The mean nearest-neighbour distance, formation energy and density of crystals that contain bismuth

The table below lists the mean nearest-neighbour distance, formation energy and density of 10 crystals that contain bismuth, all calculated with PBEsol in VASP 6.6.1.

```
crystal     structure  mean nearest-neighbour distance (Å)  formation energy (eV/atom)  density (g/cm³)
Ba2CaBiN       P4/mmm                                 2.83                      -0.846            5.910
InBiOF5          C2/m                                 2.14                      -2.044            6.169
ZrZn4Bi2P2     P4/mmm                                 2.52                      -0.080            6.993
CuBiO2           Pnma                                 2.07                      -0.769            8.835
ZnSiBi2        P4/mmm                                 3.10                       0.354            9.169
V3Bi2            R-3m                                 2.68                       0.122           10.250
AlAu2BiO4       P-3m1                                 2.05                      -1.142           10.511
Ga2AuBi3       P6/mmm                                 2.91                       0.071           10.750
InAg9AuBi          Pm                                 2.87                      -0.007           11.463
Pt4Bi7Sb           R3                                 2.74                      -0.271           13.115
```

The two ends of the range in mean nearest-neighbour distance are marked by ZnSiBi2, with 3.10 Å, and by AlAu2BiO4, with 2.05 Å. On the whole, the formation energy follows the mean nearest-neighbour distance, with crystals of larger mean nearest-neighbour distance mostly showing a higher formation energy. A counterexample is provided by Ba2CaBiN, whose mean nearest-neighbour distance of 2.83 Å is larger than the 2.52 Å of ZrZn4Bi2P2, while its formation energy of -0.846 eV/atom is lower than that of ZrZn4Bi2P2, which is -0.080 eV/atom.